Each row holds one of 9 point defects in crystals that contain tin. The columns give change in volume per atom, distance to the site's neighbours and maximum gap near the Fermi level. The values come from calculations with PBE+D3(BJ) in VASP.

| crystal | crystal structure | defect | change in volume (%) | mean distance to neighbours (Å) | max. gap near the Fermi level (eV) |
|---|---|---|---|---|---|
| Sn3SeS5 | Cm | 6.67% As | −2.04 | 2.697 | 0.51 |
| Sn5Se3S7 | P3m1 | 4.76% As | −1.08 | 2.699 | 0.29 |
| SnO | Pmn2_1 | 6.25% F, −0.5% biaxial strain in the (010) plane | −0.79 | 2.377 | 1.15 |
| Sn3Se4S2 | P3m1 | Hf-doped, cell of 36 atoms | −0.41 | 2.683 | 0.33 |
| HfSnS4 | P3m1 | 6.25% P | −0.27 | 2.619 | 0.70 |
| TiSnS4 | P-3m1 | Cl-doped, cell of 24 atoms | 0.52 | 2.579 | 0.46 |
| HfSn2S6 | C2/m | Br-doped, cell of 27 atoms | 2.30 | 2.866 | 0.47 |
| Sn2SeS3 | P3m1 | 5.56% I | 2.83 | 3.038 | 0.37 |
| Si5SnC6 | R3 | 10% In | 4.27 | 2.156 | 1.92 |

Where the distance to the site's neighbours is larger, the maximum gap near the Fermi level is usually smaller. One exception is Br-doped HfSn2S6. Its distance to the site's neighbours of 2.866 Å exceeds the 2.683 Å of Hf-doped Sn3Se4S2. Its maximum gap near the Fermi level, 0.47 eV, is nevertheless larger than the 0.33 eV of Hf-doped Sn3Se4S2. Of the crystals in the table, Si5SnC6 with 10% In has the largest maximum gap near the Fermi level, at 1.92 eV. The smallest maximum gap near the Fermi level belongs to Sn5Se3S7 with 4.76% As, at 0.29 eV.